### Table of distance to the site's neighbours and density of states near the Fermi level for point defects in crystals that contain selenium

PBE+D3(BJ) calculations in GPAW 26.7.0 supply the distance to the site's neighbours and density of states near the Fermi level for the 11 point defects in crystals that contain selenium of this table.

| crystal | crystal structure | defect | mean distance to neighbours (Å) | DOS within 0.4 eV of the Fermi level (states/eV per atom) |
|---|---|---|---|---|
| TaSnSe2S2 | P3m1 | 25% Cl | 2.6183 | 0.34 |
| GeSnSe4 | P-3m1 | Bi-doped, cell of 24 atoms | 2.8209 | 0.35 |
| TiSnSe2S2 | P3m1 | Bi-doped, cell of 24 atoms | 2.6929 | 0.26 |
| VBiSe4 | P-6m2 | Sn-doped, cell of 24 atoms | 2.7696 | 0.59 |
| VMoSe2S2 | P-6m2 | Sc-doped, +2.4% biaxial strain in the (0001) plane, cell of 24 atoms | 2.5017 | 0.48 |
| TaSeS | P3m1 | 25% As | 2.7791 | 0.73 |
| Pt2Te2SeS | P3m1 | P-doped, cell of 24 atoms | 2.4793 | 0.27 |
| PtSnSe4 | P-3m1 | Zr-doped, cell of 24 atoms | 2.6865 | 0.26 |
| TaWSe2S2 | P3m1 | 12.5% P | 2.4420 | 0.36 |
| TaMoSeS3 | P3m1 | Sc-doped, cell of 24 atoms | 2.5166 | 0.28 |
| TaMoSe2S2 | P3m1 | As-doped, cell of 24 atoms | 2.5789 | 0.38 |

The distance to the site's neighbours ranges from 2.4420 Å for TaWSe2S2 with 12.5% P to 2.8209 Å for Bi-doped GeSnSe4. The distance to the site's neighbours does not follow the density of states near the Fermi level in any clear way here.